Surface energy and work function of films with (11-20) faces that contain silver

The table lists the surface energy and work function of 7 films with (11-20) faces that contain silver, calculated with PBEsol in GPAW.

```
crystal         crystal structure    film  surface energy (J/m²)  work function (eV)
AgRu(11-20)               WC type   6.7 Å                   1.62                4.48
CoAgO2(11-20)            P6_3/mmc   4.3 Å                   1.61                4.63
Ag3Pd(11-20)                P-6m2   7.1 Å                   1.35                4.40
Ag6Au(11-20)                  R-3  11.4 Å                   1.18                4.37
Al3CuAg(11-20)               P3m1   4.2 Å                   0.99                4.44
BaGaAg2(11-20)               R-3m   6.9 Å                   0.74                3.32
InCuAg2(11-20)               P3m1   8.9 Å                   0.71                4.25
```

AgRu(11-20) has the highest surface energy in the table (1.62 J/m²), and InCuAg2(11-20) has the lowest surface energy (0.71 J/m²). Surface energy and work function mostly change together, with higher surface energies going along with larger work functions. Compare AgRu(11-20) and CoAgO2(11-20). With 1.62 J/m², the surface energy of AgRu(11-20) is higher than the 1.61 J/m² of CoAgO2(11-20), yet its work function, 4.48 eV, is smaller than 4.63 eV.